Table contents: change in volume per atom, distance to the site's neighbours and substitution energy of 13 chlorine-doped crystals, from PBE calculations performed with VASP.

<table>
<tr><th>crystal</th><th>crystal structure</th><th>defect</th><th>change in volume (%)</th><th>mean distance to neighbours (Å)</th><th>substitution energy (eV)</th></tr>
<tr><td>MgZnO2</td><td>R-3m</td><td>Cl-doped, cell of 28 atoms</td><td>7.5</td><td>2.4543</td><td>4.702</td></tr>
<tr><td>Ti3CN2</td><td>P-3m1</td><td>Cl-doped, cell of 24 atoms</td><td>5.0</td><td>2.3920</td><td>3.605</td></tr>
<tr><td>Mg2Zn3O5</td><td>R3m</td><td>Cl-doped, cell of 30 atoms</td><td>4.9</td><td>2.4612</td><td>2.545</td></tr>
<tr><td>MgZn3O4</td><td>P3m1</td><td>Cl-doped, cell of 32 atoms</td><td>4.3</td><td>2.4315</td><td>2.492</td></tr>
<tr><td>RhO2</td><td>P4_2/mnm</td><td>Cl-doped, cell of 24 atoms</td><td>4.3</td><td>2.2098</td><td>2.257</td></tr>
<tr><td>Cs4SnS4</td><td>P-43m</td><td>Cl-doped, cell of 36 atoms</td><td>4.2</td><td>3.4452</td><td>−0.870</td></tr>
<tr><td>Ta3NbC4</td><td>P-6m2</td><td>Cl-doped, cell of 32 atoms</td><td>3.7</td><td>2.5775</td><td>3.122</td></tr>
<tr><td>CuBiSeO</td><td>P4/nmm</td><td>Cl-doped, cell of 32 atoms</td><td>3.6</td><td>3.2133</td><td>−0.071</td></tr>
<tr><td>GaCuTeS</td><td>I2_12_12_1</td><td>Cl-doped, cell of 32 atoms</td><td>3.6</td><td>2.8918</td><td>0.752</td></tr>
<tr><td>Zr2CN</td><td>P-3m1</td><td>Cl-doped, cell of 36 atoms</td><td>2.1</td><td>2.5678</td><td>0.480</td></tr>
<tr><td>Zn3SeS2</td><td>Cm</td><td>Cl-doped, cell of 36 atoms</td><td>1.3</td><td>2.6027</td><td>1.220</td></tr>
<tr><td>NiS</td><td>NiAs type</td><td>Cl-doped, cell of 36 atoms</td><td>0.9</td><td>2.5561</td><td>0.346</td></tr>
<tr><td>Sc2H3F3</td><td>R32</td><td>Cl-doped, cell of 32 atoms</td><td>−1.7</td><td>2.4857</td><td>2.750</td></tr>
</table>

The data show a general trend of substitution energy falling with increasing distance to the site's neighbours. Cl-doped Ta3NbC4 deviates from this trend: its distance to the site's neighbours (2.5775 Å) exceeds that of Cl-doped RhO2 (2.2098 Å), yet its substitution energy (3.122 eV) is higher than that of Cl-doped RhO2 (2.257 eV). Cl-doped Zn3SeS2 and Cl-doped NiS also depart from the trend. Cl-doped Zn3SeS2 has the larger distance to the site's neighbours (2.6027 Å against 2.5561 Å), but its substitution energy is higher than that of Cl-doped NiS (1.220 eV against 0.346 eV). Cl-doped MgZnO2 has the highest substitution energy in the table (4.702 eV), and Cl-doped Cs4SnS4 has the lowest substitution energy (−0.870 eV). Defect energies are computed for neutral defects, using the pure elements as the reference for exchanged atoms.